## Table of band gaps for crystals of space group Imm2 that contain oxygen

The table below lists the band gaps I have calculated so far for 9 crystals of space group Imm2 that contain oxygen, using WC in Quantum ESPRESSO. The crystal structures used here had already been relaxed with PBE before I ran these calculations. The column of mean atomic mass is derived from the formula of each crystal rather than calculated. I should add that these calculations say nothing about whether every one of these crystals can be made. Some exist only on paper.

\begin{tabular}{lrr}
\hline
crystal & mean atomic mass (u) & band gap (eV) \\
\hline
NaNO2 & 17.2 & 2.452 \\
Ti2NbSnO8 & 36.3 & 0.000 \\
BaCaTi2O6 & 36.9 & 2.479 \\
SrHfAl2O6 & 41.6 & 4.100 \\
HfTi2SnO8 & 43.4 & 1.736 \\
Sr2RuS2O2 & 53.2 & 0.000 \\
HfAl2PbO6 & 53.6 & 3.072 \\
BaCaHf2O6 & 63.0 & 4.021 \\
Sr2PtS2O2 & 66.6 & 0.000 \\
\hline
\end{tabular}

Knowing the band gap of a crystal here tells me little about its mean atomic mass. I compared SrHfAl2O6 and BaCaHf2O6, whose band gap is almost the same at 4.100 eV and 4.021 eV. Their mean atomic mass, however, is clearly different, 41.6 u for the first and 63.0 u for the second.